Data on elastic constant C33 and mean nearest-neighbour distance for crystals that contain tin

Calculations with PET-OMat-S in UPET gave the elastic constant C33 and mean nearest-neighbour distance shown here for 12 crystals that contain tin.

| crystal | C33 (GPa) | mean nearest-neighbour distance (Å) |
|---|---|---|
| AgPtSn2 (P-3m1) | 119.9 | 2.7767 |
| CoCu2Sn (P-6m2) | 141.2 | 2.4548 |
| GeSnS2 (P4/mmm) | 133.2 | 2.8263 |
| Co3PtSnS2 (R-3m) | 211.4 | 2.2905 |
| Sn8Te4SeS3 (R-3m) | 56.2 | 3.0228 |
| Y2InPdSn4 (P4/mmm) | 89.1 | 3.1686 |
| Si5SnC6 (P3m1) | 477.1 | 1.9073 |
| In2Pd9Sn (P-3m1) | 225.5 | 2.8469 |
| KLaSn2Se6 (P4/mmm) | 75.1 | 2.8859 |
| GeSn2Te2Se (P-3m1) | 58.6 | 3.0284 |
| Mn2SiSn (P-6m2) | 235.0 | 2.4997 |
| DyCo2GeSn (I4mm) | 160.3 | 2.5167 |

Of all entries, Y2InPdSn4 has the largest mean nearest-neighbour distance, 3.1686 Å, and Si5SnC6 the smallest mean nearest-neighbour distance, 1.9073 Å. A larger mean nearest-neighbour distance mostly goes with a lower elastic constant C33 in this set. An exception is In2Pd9Sn: its mean nearest-neighbour distance is larger than that of CoCu2Sn (2.8469 Å against 2.4548 Å), but its elastic constant C33 is higher (225.5 GPa against 141.2 GPa).